For 6 point defects in crystals that contain caesium, the maximum atomic spin moment, maximum gap near the Fermi level and substitution energy below were calculated with PBEsol using VASP.

| crystal | crystal structure | defect | max. spin moment of an atom (μB) | max. gap near the Fermi level (eV) | substitution energy (eV) |
|---|---|---|---|---|---|
| Cs2BrCl | P4/mmm | S-doped, +1.2% biaxial strain in the (001) plane, cell of 32 atoms | 0.48 | 3.700 | 3.244 |
| CsCl | rock salt | S-doped, cell of 32 atoms | 0.49 | 3.680 | 3.513 |
| Cs2YAgCl6 | Fm-3m | Ba-doped, cell of 40 atoms | 0.15 | 3.330 | 2.127 |
| CsGeBr3 | R3m | Al-doped, cell of 35 atoms | 0.11 | 1.244 | −0.433 |
| Cs2ReCl6 | Fm-3m | W-doped, cell of 36 atoms | 2.27 | 0.742 | −0.714 |
| Cs4CdAsP | R3m | Bi-doped, cell of 28 atoms | 0.15 | 0.310 | 0.565 |

The maximum gap near the Fermi level is largest for S-doped Cs2BrCl and smallest for Bi-doped Cs4CdAsP, at 3.700 eV and 0.310 eV. Where the maximum gap near the Fermi level is larger, the substitution energy is mostly higher as well. The tendency fails for S-doped Cs2BrCl compared with S-doped CsCl: maximum gap near the Fermi level 3.700 eV against 3.680 eV, yet substitution energy 3.244 eV against 3.513 eV, so its substitution energy is lower despite its larger maximum gap near the Fermi level. The defects are neutral, and their energies refer to atoms exchanged with the pure elements.